## Maximum gap near the Fermi level and substitution energy for a set of gallium-doped crystals

The table below lists 9 gallium-doped crystals with their maximum gap near the Fermi level and substitution energy, all calculated with r2SCAN in VASP 6.6.1.

```
crystal     crystal structure                      defect  max. gap near the Fermi level (eV)  substitution energy (eV)
Cu2ZnSnSe4                I-4  Ga-doped, cell of 32 atoms                               0.252                      −0.6
InS                      Pnnm  Ga-doped, cell of 32 atoms                               1.862                       0.1
Cu2ZnSnS4              Pmn2_1  Ga-doped, cell of 32 atoms                               0.513                       1.0
MnSiN2                 Pna2_1  Ga-doped, cell of 32 atoms                               2.275                       2.9
BiFeO3                    R3c  Ga-doped, cell of 40 atoms                               1.813                      −0.7
Al3BiSbAs                P3m1  Ga-doped, cell of 24 atoms                               0.291                       0.1
InF3                     R-3c  Ga-doped, cell of 32 atoms                               4.985                      −0.2
InBiO3                    R3c  Ga-doped, cell of 40 atoms                               3.464                      −0.3
Cd4Te3Se                   Pm  Ga-doped, cell of 32 atoms                               0.531                       1.2
```

For this set of crystals, knowing the maximum gap near the Fermi level tells us little about the substitution energy. Looking at the substitution energy, Ga-doped MnSiN2 comes out on top with 2.9 eV, and Ga-doped BiFeO3 comes last with −0.7 eV. On average, the substitution energy is −0.3 eV for the 3 crystals that contain bismuth and 0.7 eV for all others. These are neutral defects, and the energies refer to exchange of atoms with the pure elements.